## Crystals that contain scandium: band gaps

The values of band gaps shown here for 12 crystals that contain scandium were obtained from calculations with PW91, run in VASP. Before these calculations, all structures were relaxed with PBEsol. The mean atomic mass depends only on the formula of a crystal and is therefore not part of the calculated results.

```
crystal     structure  mean atomic mass (u)  band gap (eV)
ScAlO3            R32                 23.99            4.4
ScAlN2           C2/m                 24.99            0.8
Sc2AlN3        Cmc2_1                 26.49            0.8
Sc2O3            C2/m                 27.58            3.9
Sc3GaN4          Pmmm                 32.58            0.5
Sc3GaN4          C2/c                 32.58            0.7
ScInN2           P3m1                 46.95            1.5
ScInN2           R-3m                 46.95            1.9
ScZrCu2            Pm                 65.82            0.0
ScAg        CsCl type                 76.41            0.0
ScMn2Sb2        P-3m1                 79.67            0.0
Sc2GeTe3Se       Imm2                 89.19            0.2
```

In most pairs of crystals, the one with the higher mean atomic mass has the smaller band gap. A departure from this pattern is seen for ScInN2 (R-3m) and ScAlN2. Their mean atomic masses are 46.95 u and 24.99 u, so ScInN2 (R-3m) has the higher mean atomic mass, but the band gaps are 1.9 eV and 0.8 eV, so the band gap of ScInN2 (R-3m) is larger.